The volume per atom and density listed here for 11 crystals of three elements are calculated values. We obtained them with AM05 in VASP 6.6.1. Unlike the other columns, the mean atomic mass does not come from the calculations but from the formula of each crystal.

| crystal | volume per atom (Å³) | density (g/cm³) | mean atomic mass (u) |
|---|---|---|---|
| SrTiO3 (cubic perovskite) | 11.9 | 5.119 | 36.7 |
| MgZnO2 (P3m1) | 11.9 | 4.239 | 30.4 |
| Al2GeC (P6_3/mmc) | 13.1 | 4.397 | 34.7 |
| ZrNi2Si2 (I4/mmm) | 13.4 | 6.579 | 53.0 |
| ZrNiSi2 (Pmn2_1) | 14.0 | 6.121 | 51.5 |
| ZnGa2Ni (P-3m1) | 15.4 | 7.086 | 65.9 |
| ScAuGe (P6_3mc) | 18.2 | 9.576 | 104.9 |
| Cu5PdSn6 (P-3m1) | 18.4 | 8.525 | 94.7 |
| Pt2SnBi (P-6m2) | 21.2 | 14.085 | 179.5 |
| Si3Ge4Sn (P-43m) | 23.2 | 4.421 | 61.7 |
| CdHg5S6 (Pm) | 25.6 | 7.055 | 109.0 |

Across the table, a higher mean atomic mass tends to go with a larger volume per atom. Compare ScAuGe with Si3Ge4Sn. Although ScAuGe has the higher mean atomic mass (104.9 u, against 61.7 u), its volume per atom of 18.2 Å³ is smaller than the 23.2 Å³ of Si3Ge4Sn. Averaging the volume per atom over the 3 crystals that contain tin gives 20.9 Å³. The same average over the other crystals gives 15.4 Å³.